Calculated minimum direct gap and density (method LDA, code VASP) are tabulated for 11 crystals that contain tin. The mean atomic mass is not a result of the calculations. It follows from the formula. Densities from LDA are usually slightly high, because its volumes are usually slightly small.

| crystal | structure | minimum direct gap (eV) | mean atomic mass (u) | density (g/cm³) |
|---|---|---|---|---|
| SnPbTeSe | P3m1 | 0.799 | 133 | 5.907 |
| SiSn3S8 | R-3m | 0.822 | 53 | 4.172 |
| Sn2Se3S | P3m1 | 0.850 | 84 | 5.853 |
| Ba4Sn5PbO15 | P4/mmm | 1.770 | 64 | 7.777 |
| SnClF | P6_3/mmc | 2.280 | 58 | 3.212 |
| SnSiO3 | Amm2 | 2.391 | 39 | 5.088 |
| SnSiO4 | I-4m2 | 2.881 | 35 | 5.299 |
| BaSrTiSnO6 | F-43m | 3.196 | 49 | 6.388 |
| Sr2TiSnO6 | I4/m | 3.212 | 44 | 5.966 |
| Si3SnO8 | R3m | 3.231 | 28 | 2.380 |
| Ca2TiSnO6 | I4/m | 3.311 | 34 | 4.955 |

Minimum direct gap and mean atomic mass mostly move in opposite directions in this set. Compare Ba4Sn5PbO15 and SiSn3S8: minimum direct gap 1.770 eV and 0.822 eV, mean atomic mass 64 u and 53 u. Despite the larger minimum direct gap, Ba4Sn5PbO15 has the higher mean atomic mass.